## Crystals of two elements and their minimum direct gaps

Calculations with GPAW at the GLLB-SC level furnish the minimum direct gaps of the 13 crystals of two elements collected in the following table. The crystal structures had previously been relaxed with PBE. The mean atomic mass is not a result of the calculations but follows directly from the chemical formula.

```
crystal          mean atomic mass (u)  minimum direct gap (eV)
SiGe5 (Imm2)                     65.2                    0.398
SiSn (wurtzite)                  73.4                    0.432
SnSe2 (P6_222)                   92.2                    0.723
ZnP2 (P2_1/c)                    42.4                    1.392
HfS2 (P4_2/nmc)                  80.9                    1.788
SnS2 (P6_222)                    60.9                    1.931
HfS2 (I4_1/amd)                  80.9                    2.167
SnO2 (P3_221)                    50.2                    4.276
BaO2 (I4/mmm)                    56.4                    5.561
SnF2 (P4_12_12)                  52.2                    5.989
ZrO2 (P4_2/mnm)                  41.1                    6.614
SiO2 (P6_322)                    20.0                    9.883
SrF2 (fluorite)                  41.9                   12.702
```

Taken as a whole, the table shows the minimum direct gap decreasing as the mean atomic mass increases, albeit not in every case. The tendency does not hold for HfS2 (I4_1/amd) and ZnP2. Although the mean atomic mass of HfS2 (I4_1/amd) is higher (80.9 u as against 42.4 u), its minimum direct gap of 2.167 eV is larger than the 1.392 eV of ZnP2. Averaged over the 4 crystals that contain oxygen, the minimum direct gap is 6.583 eV, compared with 3.058 eV for the others. The minimum direct gap is largest for SrF2, with 12.702 eV, and smallest for SiGe5, with 0.398 eV.